Band gaps for a set of crystals that contain gallium

The table below lists the band gaps of 9 crystals that contain gallium, calculated with PBEsol+D3 in SIESTA. Before these calculations, the structures had been relaxed with another method, PBEsol. The mean atomic mass in the table is not a result of the calculations. It follows directly from the chemical formula.

```
crystal         structure  mean atomic mass (u)  band gap (eV)
AlGaInSb3            Imm2                    96            0.3
GaAlSb2             P-4m2                    85            0.5
AlGaAg2As2I2           C2                    90            0.7
GaAlAs2             P-4m2                    62            1.1
Ga2AsP              P-4m2                    61            1.2
GaInO3           P6_3/mmc                    47            1.4
GaAlP2              P-4m2                    40            1.4
GaN           zinc blende                    42            1.8
GaAlN2              P-4m2                    31            2.9
```

As a tendency, a crystal with a higher mean atomic mass has a smaller band gap. Not every pair fits. Take AlGaAg2As2I2 (mean atomic mass 90 u, band gap 0.7 eV) and GaAlSb2 (mean atomic mass 85 u, band gap 0.5 eV): AlGaAg2As2I2 has the higher mean atomic mass, yet its band gap is larger. The band gap ranges from 0.3 eV for AlGaInSb3 to 2.9 eV for GaAlN2.